The maximum atomic spin moment, density and mean nearest-neighbour distance of crystals of space group I4/mcm

Here are the maximum atomic spin moment, density and mean nearest-neighbour distance I calculated for 8 crystals of space group I4/mcm, using PBE as implemented in GPAW.

| crystal | max. spin moment of an atom (μB) | density (g/cm³) | mean nearest-neighbour distance (Å) |
|---|---|---|---|
| Co2B | 1.09 | 8.14 | 2.1311 |
| Fe5SiB2 | 2.10 | 6.92 | 2.1080 |
| MnSn2 | 2.35 | 8.21 | 2.7785 |
| CaMnO3 | 2.54 | 4.48 | 2.0065 |
| CrCdF4 | 3.43 | 5.01 | 2.0473 |
| CrSb2 | 2.08 | 8.03 | 2.8423 |
| MnCdO3 | 2.58 | 6.75 | 1.9928 |
| Fe5SnB2 | 2.13 | 7.53 | 2.1302 |

The maximum atomic spin moment and the mean nearest-neighbour distance broadly run against each other here, so that a larger maximum atomic spin moment usually comes with a smaller mean nearest-neighbour distance. MnSn2 and Fe5SiB2 go against the trend. With a maximum atomic spin moment of 2.35 μB, MnSn2 lies above Fe5SiB2 at 2.10 μB, while its mean nearest-neighbour distance is larger, at 2.7785 Å against 2.1080 Å. Since PBE usually gives volumes slightly larger than measured, the densities it gives are slightly too low.